## Computed maximum atomic spin moment and defect formation energy for a set of oxygen vacancies

The following table contains calculated maximum atomic spin moment and defect formation energy for 6 oxygen vacancies. All calculations used PBEsol and were run in Quantum ESPRESSO.

```
crystal     crystal structure                                                    defect  max. spin moment of an atom (μB)  defect formation energy (eV)
NiAuO2               P6_3/mmc                               O vacancy, cell of 31 atoms                              1.08                           2.1
TaNb2VO8                 Cmm2                 O vacancy (site 4 of 4), cell of 23 atoms                              1.62                           5.9
Li2MgMn3O8               R-3m       O vacancy (next to 1 Li and 3 Mn), cell of 27 atoms                              2.43                           4.0
CuCrO2                   C2/m                               O vacancy, cell of 31 atoms                              2.26                           4.6
V2CrAuO7                   C2  O vacancy (next to 1 Au, 1 Cr and 1 V), cell of 32 atoms                              2.14                           3.1
VSnO4                    Cmmm        O vacancy (next to 1 Sn and 2 V), cell of 23 atoms                              1.07                           4.1
```

Across the table, the defect formation energy is highest for the O vacancy in TaNb2VO8 (5.9 eV) and lowest for the O vacancy in NiAuO2 (2.1 eV). No clear relation between the maximum atomic spin moment and the defect formation energy is apparent in this table. Defect energies are reported for neutral defects, with atoms exchanged with the pure elements.